Results for crystals that contain chromium, volume per atom, density, net spin moment per atom and bulk modulus

For 12 crystals that contain chromium I computed the volume per atom, density, net spin moment per atom and bulk modulus with r2SCAN in the unnamed plane-wave code, and the results are collected in the table below.

```
crystal               volume per atom (Å³)  density (g/cm³)  net moment per atom (μB)  bulk modulus (GPa)
CrMoC2 (P4/mmm)                       9.78             7.30                       0.5               297.9
TaCrC2 (P4/mmm)                      10.36            10.30                       0.6               287.9
V2CrRh5 (Amm2)                       13.44            10.33                       0.3               244.8
CrPt4 (I4/m)                         15.02            18.41                       0.6               232.9
ZnCr2O4 (I4_1/amd)                   10.27             5.39                       0.0               200.2
Cr2Pd3Pt3 (Fmmm)                     14.71            14.23                       0.7               195.3
TiCrSiC3 (P3m1)                      11.54             3.93                       0.3               187.9
Cr2Pd5Pt (I4/mmm)                    14.72            11.72                       0.8               171.8
CrBiO3 (R32)                         12.85             7.99                       0.6               158.0
CrReO4 (P-43m)                       13.96             5.99                       0.8                87.8
KCrS2 (R-3m)                         20.42             3.16                       0.8                61.3
Rb3Cr2Cl9 (P6_3/mmc)                 27.14             2.97                       0.4                14.3
```

The bulk modulus spans from 14.3 GPa for Rb3Cr2Cl9 up to 297.9 GPa for CrMoC2. The bulk modulus and the volume per atom broadly run against each other here: where the first is higher, the second is usually smaller. The trend breaks for CrPt4 relative to CrBiO3, where a higher bulk modulus (232.9 GPa rather than 158.0 GPa) comes with a volume per atom that is larger, namely 15.02 Å³ rather than 12.85 Å³. The mean bulk modulus is 257.9 GPa over the 3 crystals that contain carbon and 151.8 GPa over the others.